The table lists the maximum gap near the Fermi level and change in volume per atom of 13 selenium-doped crystals. We calculate all values with PBEsol in VASP.

```
crystal     crystal structure                                                                 defect  max. gap near the Fermi level (eV)  change in volume (%)
Li2ZrTeO6                  R3                                             Se-doped, cell of 40 atoms                                2.13                -1.832
MgTe                 wurtzite                                             Se-doped, cell of 36 atoms                                2.31                -1.340
CaBr2                    Pnnm                                             Se-doped, cell of 24 atoms                                3.20                -0.671
BeSiAs2                 I-42d                                             Se-doped, cell of 32 atoms                                0.67                -0.139
Al2SbAs                Pmn2_1                                             Se-doped, cell of 32 atoms                                0.69                 0.203
MgZn5Te3S3               P3m1                                             Se-doped, cell of 36 atoms                                0.45                 0.734
Mg2AsCl                  P3m1   Se-doped, −1.2% biaxial strain in the (0001) plane, cell of 36 atoms                                1.10                 1.057
AlGaInAs3                P3m1                                             Se-doped, cell of 24 atoms                                0.21                 1.265
InP                  wurtzite                                             Se-doped, cell of 36 atoms                                0.54                 1.369
KCl                 CsCl type                                             Se-doped, cell of 32 atoms                                3.77                 1.410
K2S              antifluorite                                             Se-doped, cell of 24 atoms                                2.28                 1.418
AlN                  wurtzite  Se-doped, +0.75% biaxial strain in the (0001) plane, cell of 36 atoms                                3.43                 3.067
CaWO4                  I4_1/a                                             Se-doped, cell of 24 atoms                                2.43                 7.931
```

The change in volume per atom ranges from -1.832 % for Se-doped Li2ZrTeO6 to 7.931 % for Se-doped CaWO4. Across the table, the change in volume per atom gives no clear indication of the maximum gap near the Fermi level. For the 3 entries that contain tellurium, the average change in volume per atom comes to -0.813 %, while the remaining entries average 1.691 %.